## Calculated elastic constant C11 and transverse speed of sound of crystals of space group P-43m

Below are calculated values for 14 crystals of space group P-43m. The table gives the elastic constant C11 and transverse speed of sound, computed with SevenNet-0 in SevenNet 0.13.0. The mean atomic mass is not a result of the calculations. It follows from the formula.

```json
[
  {"crystal": "Al4AsP3", "C11 (GPa)": 118, "mean atomic mass (u)": 34.47, "transverse speed of sound (km/s)": 3.6},
  {"crystal": "BeCu3S4", "C11 (GPa)": 114, "mean atomic mass (u)": 40.99, "transverse speed of sound (km/s)": 2.3},
  {"crystal": "Ga4PN3", "C11 (GPa)": 128, "mean atomic mass (u)": 43.99, "transverse speed of sound (km/s)": 2.8},
  {"crystal": "Si5Ge3", "C11 (GPa)": 120, "mean atomic mass (u)": 44.79, "transverse speed of sound (km/s)": 3.2},
  {"crystal": "Mg4Se3S", "C11 (GPa)": 62, "mean atomic mass (u)": 45.77, "transverse speed of sound (km/s)": 2.5},
  {"crystal": "Zn3CdO4", "C11 (GPa)": 141, "mean atomic mass (u)": 46.57, "transverse speed of sound (km/s)": 2.3},
  {"crystal": "Be4Te3O", "C11 (GPa)": 84, "mean atomic mass (u)": 54.36, "transverse speed of sound (km/s)": 2.0},
  {"crystal": "Zn4Se3S", "C11 (GPa)": 80, "mean atomic mass (u)": 66.31, "transverse speed of sound (km/s)": 2.2},
  {"crystal": "BeCu3Te4", "C11 (GPa)": 60, "mean atomic mass (u)": 88.76, "transverse speed of sound (km/s)": 0.7},
  {"crystal": "ZnCd3Se4", "C11 (GPa)": 57, "mean atomic mass (u)": 89.81, "transverse speed of sound (km/s)": 1.6},
  {"crystal": "Ge3Sn5", "C11 (GPa)": 55, "mean atomic mass (u)": 101.43, "transverse speed of sound (km/s)": 1.5},
  {"crystal": "GaIn3Sb4", "C11 (GPa)": 50, "mean atomic mass (u)": 112.65, "transverse speed of sound (km/s)": 1.5},
  {"crystal": "ZnCd3Te4", "C11 (GPa)": 44, "mean atomic mass (u)": 114.13, "transverse speed of sound (km/s)": 1.4},
  {"crystal": "Hg4Se3S", "C11 (GPa)": 51, "mean atomic mass (u)": 133.92, "transverse speed of sound (km/s)": 1.0}
]
```

As a tendency, the mean atomic mass is lower in crystals whose transverse speed of sound is higher. An exception to the trend: GaIn3Sb4 has a higher transverse speed of sound than BeCu3Te4 (1.5 km/s against 0.7 km/s), but a higher mean atomic mass (112.65 u against 88.76 u). Of all crystals in the table, Al4AsP3 has the highest transverse speed of sound and BeCu3Te4 the lowest. The mean transverse speed of sound is 1.4 km/s for the 3 crystals that contain tellurium, and 2.2 km/s for the others.